**Results on basal-plane product of resistivity and mean free path, basal-plane Drude plasma energy and mean nearest-neighbour distance for elemental crystals**

This report covers 7 elemental crystals. Their basal-plane product of resistivity and mean free path, basal-plane Drude plasma energy and mean nearest-neighbour distance were obtained from PW91 calculations carried out in SIESTA and are given in the following table.

\begin{tabular}{lrrr}
\hline
crystal & basal-plane product of resistivity and mean free path (×10⁻¹⁶ Ω m²) & basal-plane Drude plasma energy (eV) & mean nearest-neighbour distance (Å) \\
\hline
Na (hcp) & 14.02 & 6.15 & 3.7073 \\
Bi (R-3m) & 79.56 & 2.32 & 3.1139 \\
Cd (hcp) & 10.70 & 7.91 & 3.0564 \\
Al (I4\_1/amd) & 5.22 & 11.84 & 2.7499 \\
Tc (hcp) & 5.69 & 7.43 & 2.7222 \\
Zn (hcp) & 11.10 & 8.20 & 2.6439 \\
Si (I4\_1/amd) & 6.40 & 10.30 & 2.5205 \\
\hline
\end{tabular}

The values of basal-plane product of resistivity and mean free path are bounded by those of Bi and Al, at 79.56 ×10⁻¹⁶ Ω m² and 5.22 ×10⁻¹⁶ Ω m² respectively. Where the basal-plane product of resistivity and mean free path is larger, the basal-plane Drude plasma energy is usually lower. This does not hold for Zn and Tc. The basal-plane product of resistivity and mean free path is 11.10 ×10⁻¹⁶ Ω m² for Zn and 5.69 ×10⁻¹⁶ Ω m² for Tc, while the basal-plane Drude plasma energy is 8.20 eV and 7.43 eV, so the basal-plane Drude plasma energy of Zn is higher.